The following table holds results for 9 crystals that contain mercury, namely their maximum atomic spin moments. These were computed with r2SCAN in VASP. The calculations start from structures that were relaxed earlier with PBE+U. The mean atomic mass follows from the formula of each crystal, so it is known before any calculation is run.

```
crystal	mean atomic mass (u)	max. spin moment of an atom (μB)
NiHgP2O7 (C2/c)	39.38	1.7
Cr2HgO5 (Cmcm)	48.07	1.9
NaNiHgF6 (P-31c)	44.03	2.2
Nb2CoHg2O8 (C2/c)	59.53	2.7
NaCrHgF6 (P4_2nm)	43.28	2.9
Ba3MnHgO6 (R-3c)	69.41	2.9
Cr2Hg2OF6 (I4_1/amd)	57.74	3.3
MnHgO2 (P6_3/mmc)	71.88	3.4
Cr2HgP2O8 (Fddd)	38.04	3.6
```

The values in the table do not show any clear tendency linking the maximum atomic spin moment with the mean atomic mass.